### Crystals of space group P3m1 and their elastic constant C13, Poisson's ratio and mean nearest-neighbour distance

We calculated the elastic constant C13, Poisson's ratio and mean nearest-neighbour distance of 12 crystals of space group P3m1 with PBEsol. The runs were done in the unnamed code. The table shows the results.

```
crystal	C13 (GPa)	Poisson's ratio	mean nearest-neighbour distance (Å)
Mg2CdHgTe4	26.39	0.36	2.799
MgZn5Te3Se3	31.32	0.32	2.514
AlIn3As3N	43.28	0.32	2.398
AgRhIr2	145.93	0.31	2.676
NiCuRu	135.56	0.31	2.502
Ge3Pb2C	34.77	0.31	2.315
Ti2Si3C5	115.56	0.30	1.919
TiWC	133.92	0.29	2.103
AlGa3PN3	79.64	0.27	1.980
ZrTa3Al2C2	116.73	0.23	2.350
Hf2CrCN2	145.85	0.22	2.151
SiSnC2	61.74	0.22	1.953
```

Crystals with a larger mean nearest-neighbour distance mostly have a higher Poisson's ratio. The tendency does not hold for Hf2CrCN2 and Ti2Si3C5. The mean nearest-neighbour distance of Hf2CrCN2 is larger (2.151 Å, against 1.919 Å for Ti2Si3C5). Its Poisson's ratio is lower (0.22, against 0.30). The trend likewise fails for AgRhIr2 and AlIn3As3N. With 2.676 Å, AgRhIr2 has a larger mean nearest-neighbour distance than AlIn3As3N at 2.398 Å. But AgRhIr2 has a lower Poisson's ratio: 0.31 against 0.32.